Minimum direct gap and lattice parameter a of crystals of space group Pmm2 that contain phosphorus: calculated values

The table lists the minimum direct gap and lattice parameter a of 9 crystals of space group Pmm2 that contain phosphorus, as calculated with LAK in VASP 6.6.1. The values of mean atomic mass were obtained from the formula, not from the calculations.

| crystal | minimum direct gap (eV) | mean atomic mass (u) | a (Å) |
|---|---|---|---|
| BaPbPBr | 1.2 | 113.85 | 4.35 |
| SrPbPBr | 1.3 | 101.42 | 4.28 |
| CaPbPBr | 1.1 | 89.54 | 4.19 |
| GaIn3As3P | 0.5 | 83.74 | 4.27 |
| GaIn3As2P2 | 0.8 | 78.25 | 4.22 |
| AlInSbP | 0.7 | 73.63 | 4.26 |
| AlIn3As2P2 | 1.2 | 72.90 | 4.21 |
| In3BAs2P2 | 0.5 | 70.88 | 4.00 |
| Al4As3P | 2.2 | 45.46 | 4.01 |

Crystals with a larger lattice parameter a tend to have a higher mean atomic mass as well. Against the trend, a larger lattice parameter a is found for AlInSbP than for CaPbPBr (4.26 Å and 4.19 Å), whereas the mean atomic mass of AlInSbP is lower: 73.63 u, compared with 89.54 u.